## Calculated longitudinal speed of sound and lattice parameter a of crystals of space group R3 that contain oxygen

For 15 crystals of space group R3 that contain oxygen we ran PBE calculations in the unnamed code. The table shows the resulting longitudinal speed of sound and lattice parameter a.

| crystal | longitudinal speed of sound (km/s) | a (Å) |
|---|---|---|
| La2ScAlO6 | 5.863 | 5.82 |
| LaSc2GaO6 | 6.622 | 5.48 |
| ScGaIn2O6 | 6.471 | 5.38 |
| HfZn2SnO6 | 5.519 | 5.34 |
| NiSbO3 | 5.857 | 5.33 |
| Sc2AlInO6 | 7.656 | 5.28 |
| YGa3O6 | 6.416 | 5.25 |
| HfTiNi2O6 | 6.183 | 5.20 |
| Zn4SiGeSn2O12 | 6.974 | 5.17 |
| ScAl2InO6 | 7.757 | 5.15 |
| ScGa3O6 | 7.258 | 5.13 |
| Mg2HfSiO6 | 6.896 | 5.10 |
| Mg2TiGeO6 | 8.014 | 5.06 |
| AlGa3O6 | 7.709 | 5.00 |
| ScAl3O6 | 9.596 | 4.96 |

If you compare pairs of crystals, the one with the larger lattice parameter a mostly has the lower longitudinal speed of sound. Not every pair follows this. For LaSc2GaO6 the lattice parameter a is 5.48 Å and the longitudinal speed of sound is 6.622 km/s. For NiSbO3 they are 5.33 Å and 5.857 km/s. So the larger lattice parameter a here comes with the higher longitudinal speed of sound. The largest lattice parameter a in the table belongs to La2ScAlO6 (5.82 Å). The smallest lattice parameter a belongs to ScAl3O6 (4.96 Å).